Results for crystals that contain oxygen: band gaps

We calculated the band gaps of 12 crystals that contain oxygen with r2SCAN in GPAW 26.7.0 and give the results in the table. All structures used here come from an earlier relaxation with r2SCAN+D3(BJ). Unlike the other columns, the mean atomic mass comes from the formula, not from the calculations.

```
crystal           mean atomic mass (u)  band gap (eV)
Hg4TeSO8 (P2)                     77.9            1.5
ZnSn7O8 (Pmm2)                    64.0            0.8
WO3 (Cmcm)                        58.0            1.1
ZnSnO2 (Pm)                       54.0            0.3
TeO2 (Aea2)                       53.2            0.0
MgHfO3 (P4mm)                     50.2            2.7
NbAgSe2O7 (Cmcm)                  42.8            1.8
SeO2 (Aea2)                       37.0            1.6
TeH2O3 (P1)                       29.6            3.9
Ge2H2O3 (R-3)                     27.9            4.9
H2SeO3 (P1)                       21.5            4.8
H2SO3 (P1)                        13.7            5.8
```

In most cases a crystal whose band gap is larger than another's has a mean atomic mass that is lower. Compare Hg4TeSO8 and TeO2: the band gap is 1.5 eV for Hg4TeSO8 and 0.0 eV for TeO2, while the mean atomic mass is 77.9 u and 53.2 u. So here the larger band gap goes with the higher mean atomic mass. A further case is MgHfO3 compared with SeO2. Although MgHfO3 has the larger band gap of the two, at 2.7 eV against 1.6 eV, it shows the higher mean atomic mass, 50.2 u against 37.0 u.